The outward shift of the neighbours, density of states near the Fermi level and defect formation energy of point defects in crystals that contain niobium

The table below lists the outward shift of the neighbours, density of states near the Fermi level and defect formation energy of 12 point defects in crystals that contain niobium. All values were calculated with r2SCAN+rVV10 in the unnamed plane-wave code.

| crystal | crystal structure | defect | mean outward shift of neighbours (Å) | DOS within 0.4 eV of the Fermi level (states/eV per atom) | defect formation energy (eV) |
|---|---|---|---|---|---|
| NbW2MoS8 | P-6m2 | S-on-W antisite, cell of 36 atoms | 0.095 | 0.28 | 6.411 |
| NbFeF6 | Fm-3m | Nb vacancy, cell of 31 atoms | 0.236 | 0.24 | 5.939 |
| NbCuPd6 | P4/mmm | Cu-on-Pd antisite (next to 4 Cu and 8 Pd), cell of 32 atoms | -0.021 | 0.65 | 0.051 |
| Nb2AsC | P6_3/mmc | Nb vacancy, cell of 31 atoms | -0.016 | 0.28 | 3.390 |
| Nb2Si3C5 | P3m1 | C vacancy (site 2 of 5), cell of 39 atoms | -0.034 | 0.34 | 1.927 |
| TaNb4N5 | P-6m2 | Ta vacancy, cell of 39 atoms | 0.073 | 0.19 | 4.120 |
| ZrTiNbN3 | Imm2 | Zr-on-Nb antisite, cell of 30 atoms | -0.003 | 0.37 | -1.512 |
| Hf5NbC6 | P-3m1 | Hf vacancy (site 3 of 3), cell of 47 atoms | 0.079 | 0.20 | 8.646 |
| NbMoN2 | P-6m2 | Mo-on-Nb antisite, cell of 36 atoms | -0.007 | 0.44 | 1.607 |
| Ta5NbN6 | Pm | N vacancy (site 6 of 6), cell of 23 atoms | -0.009 | 0.21 | 3.819 |
| Hf3NbC4 | R-3m | Hf vacancy (site 2 of 2), cell of 31 atoms | 0.090 | 0.27 | 9.465 |
| NbMoS4 | P-6m2 | S vacancy (next to 3 Mo), cell of 23 atoms | -0.013 | 0.43 | 3.594 |

Across most of the table, the crystals with a higher defect formation energy are also the ones with a larger outward shift of the neighbours. The Zr-on-Nb antisite in ZrTiNbN3 and the Nb vacancy in Nb2AsC are one counterexample. The defect formation energy of the Nb vacancy in Nb2AsC (3.390 eV) is higher than that of the Zr-on-Nb antisite in ZrTiNbN3 (-1.512 eV), but the outward shift of the neighbours of the Nb vacancy in Nb2AsC (-0.016 Å) is smaller than that of the Zr-on-Nb antisite in ZrTiNbN3 (-0.003 Å). Another case that does not follow the tendency is the Hf vacancy in Hf5NbC6 compared with the Nb vacancy in NbFeF6. With 8.646 eV, the Hf vacancy in Hf5NbC6 has the higher defect formation energy of the two, against 5.939 eV for the Nb vacancy in NbFeF6, but its outward shift of the neighbours of 0.079 Å is smaller than the 0.236 Å found for the Nb vacancy in NbFeF6. The two ends of the outward shift of the neighbours column are the Nb vacancy in NbFeF6, whose value of 0.236 Å is the largest, and the C vacancy in Nb2Si3C5, whose value of -0.034 Å is the smallest. The energies listed are those of neutral defects, with atoms added or removed by exchange with the pure elements.